For 12 crystals of three elements, the formation energy and elastic constant C12 were calculated with PET-OMat-S using UPET 0.3.1 and are given below.

```
crystal      structure  formation energy (eV/atom)  C12 (GPa)
Nb2Cu3Ag          R-3m                        0.24     121.54
AlAgTe2          P-3m1                       -0.20      44.06
TmNiP     half-Heusler                       -0.98      72.61
Ti7CN6            R-3m                       -1.66     158.90
NiPtSi        P6_3/mmc                       -0.49     197.53
Hg5TeSe4         I-4m2                       -0.18      19.95
LaGdCo4          F-43m                       -0.07      89.07
HfCo3C           Pm-3m                       -0.26     156.78
Sr3AlN3         P6_3/m                       -0.85      24.31
K6AsP            P-6m2                       -0.28      12.94
TiTa3Co8          P3m1                       -0.25     134.48
In5SbP4          I-4m2                       -0.18      23.14
```

The formation energy ranges from -1.66 eV/atom for Ti7CN6 to 0.24 eV/atom for Nb2Cu3Ag. Within this set, knowing the elastic constant C12 of a crystal says little about its formation energy.